### The distance to the site's neighbours and change in volume per atom of point defects in crystals that contain phosphorus

Here we compare 12 point defects in crystals that contain phosphorus. For each, the table gives the distance to the site's neighbours and change in volume per atom. These were calculated with MACE-MPA-0, using MACE 0.3.16.

```
crystal     crystal structure                                                              defect  mean distance to neighbours (Å)  change in volume (%)
BaNi2P4                I4/mmm                                          Ca-doped, cell of 28 atoms                           3.5261                 -1.42
Au2PbP2                  Cmcm                                                              25% Al                           3.1569                 -1.46
In2AsP                  P-4m2                                                            12.5% Sn                           2.7623                  1.28
GaIn4SbP4                 R3m                                          Se-doped, cell of 30 atoms                           2.7242                  0.79
Ga2SbP                   P3m1                                          Sn-doped, cell of 36 atoms                           2.6139                 -0.10
Al6InAs2P5               Imm2                                                              10% Ge                           2.4763                  1.45
SrSnP                  P4/nmm                                                            12.5% Sb                           2.4592                  0.26
MoP                   WC type                                           S-doped, cell of 36 atoms                           2.4309                 -0.15
Al4SbP3                   R3m                                          Fe-doped, cell of 32 atoms                           2.3526                 -0.43
Al2Ga4P5N                  C2                                                            8.33% Ge                           2.2816                 -0.15
Al4As3P                  Pmm2  C-doped, −2.4% biaxial strain in the (001) plane, cell of 32 atoms                           1.9954                 -1.64
Ga3PN2                   P3m1                                          Si-doped, cell of 36 atoms                           1.8113                 -0.29
```

The change in volume per atom does not follow the distance to the site's neighbours in any clear way. Neither rises nor falls with the other. The range of the distance to the site's neighbours runs from 1.8113 Å for Si-doped Ga3PN2 to 3.5261 Å for Ca-doped BaNi2P4.